The table below lists 6 crystals of the CdI2 type that contain sulfur with their elastic constant C44, lattice parameter a and band gap. All of these values come from rev-vdW-DF2 calculations run in VASP 6.6.1.

| crystal | C44 (GPa) | a (Å) | band gap (eV) |
|---|---|---|---|
| ZrS2 | 11.1 | 3.653 | 0.740 |
| PtS2 | 36.3 | 3.587 | 0.208 |
| VS2 | 19.7 | 3.166 | 0.000 |
| HfS2 | 11.4 | 3.613 | 0.911 |
| TaS2 | 18.2 | 3.349 | 0.000 |
| TiS2 | 16.7 | 3.386 | 0.000 |

The band gap increases steadily in TiS2 0.000 eV, ZrS2 0.740 eV, HfS2 0.911 eV, where one element steps down its group in the periodic table. In general, a larger band gap comes with a larger lattice parameter a in this table, with some exceptions. One pair that breaks the pattern is HfS2 and ZrS2. The band gap of HfS2 is 0.911 eV and that of ZrS2 is 0.740 eV, yet the lattice parameter a of HfS2, 3.613 Å, is smaller than the 3.653 Å of ZrS2.